## Point defects in crystals that contain zinc: maximum atomic spin moment and gap between filled and empty levels

I calculated the maximum atomic spin moment and gap between filled and empty levels of 8 point defects in crystals that contain zinc with r2SCAN+rVV10, using the unnamed plane-wave code, and the values are collected in the table below. I should mention that the geometries were relaxed beforehand with PBEsol.

| crystal | crystal structure | defect | max. spin moment of an atom (μB) | gap between filled and empty levels (eV) |
|---|---|---|---|---|
| ZnSi2SnO7 | C2 | B-doped, cell of 33 atoms | 0.3 | 0.514 |
| ZnCdO2 | Pmn2_1 | Zn vacancy, cell of 31 atoms | 0.3 | 0.000 |
| MgZn4Cd3O8 | Cm | Zn vacancy (site 1 of 3), cell of 31 atoms | 0.4 | 0.000 |
| ZnAg2O4 | I4_1/amd | Cu interstitial, cell of 29 atoms | 0.4 | 0.000 |
| Mg3Zn3SeS5 | P3m1 | Sb-doped, cell of 48 atoms | 0.3 | 0.252 |
| ZnO | P4_2/mnm | P-doped, +3% biaxial strain in the (001) plane, cell of 32 atoms | 0.2 | 0.000 |
| Zn2PHO5 | P-1 | Cu-doped, cell of 36 atoms | 0.7 | 1.459 |
| MgZnCdO3 | Cm | Ni-doped, cell of 36 atoms | 1.6 | 0.000 |

Ni-doped MgZnCdO3 comes out on top in maximum atomic spin moment at 1.6 μB, while P-doped ZnO sits at the bottom with 0.2 μB. There is no pattern I can make out linking gap between filled and empty levels to maximum atomic spin moment for these crystals. Among the 3 crystals that contain cadmium, the mean maximum atomic spin moment is 0.8 μB, compared with 0.4 μB for the remaining ones.